Crystals with the Heusler structure: lattice parameter a, Fermi velocity, density of states near the Fermi level and density

I calculated the lattice parameter a, Fermi velocity, density of states near the Fermi level and density for 10 crystals with the Heusler structure with SCAN, using VASP, and list the results below.

```
crystal,a (Å),mean Fermi velocity (×10⁵ m/s),DOS within 0.2 eV of the Fermi level (states/eV per atom),density (g/cm³)
TiRe2Mo,6.1928,4.5,0.3,14.4
LiAl2Ni,5.8229,9.8,0.2,4.0
Mg2CdAu,6.6097,13.5,0.3,8.2
Mg2CdCu,6.5321,12.8,0.3,5.4
MgNi2Sn,6.0743,6.6,0.5,7.7
LiGa2Pt,6.0313,10.5,0.2,10.3
Li2CuSb,6.2634,7.0,0.3,5.4
AlFe2Si,5.5353,3.5,0.7,6.5
Al2NiRh,5.8282,5.1,0.6,7.2
Mg2CdAg,6.6874,13.4,0.3,6.0
```

As a rule, a larger lattice parameter a goes with a higher Fermi velocity in this table, with some exceptions. TiRe2Mo and LiAl2Ni go against this: TiRe2Mo has the larger lattice parameter a of the two (6.1928 Å against 5.8229 Å), yet its Fermi velocity is lower (4.5 ×10⁵ m/s against 9.8 ×10⁵ m/s). I see the same kind of exception when comparing Li2CuSb with LiGa2Pt. The lattice parameter a of Li2CuSb is larger, 6.2634 Å against 6.0313 Å, yet the Fermi velocity of Li2CuSb is lower, 7.0 ×10⁵ m/s against 10.5 ×10⁵ m/s for LiGa2Pt. I find no consistent direction in lattice parameter a as one element moves down its group: Mg2CdCu 6.5321 Å, Mg2CdAg 6.6874 Å, Mg2CdAu 6.6097 Å. Among the 3 entries that contain cadmium, the lattice parameter a averages 6.6097 Å. The remaining crystals average 5.9640 Å. Although the lattice parameter a of LiAl2Ni (5.8229 Å) is close to that of Al2NiRh (5.8282 Å), their values of Fermi velocity, 9.8 ×10⁵ m/s and 5.1 ×10⁵ m/s, are well separated.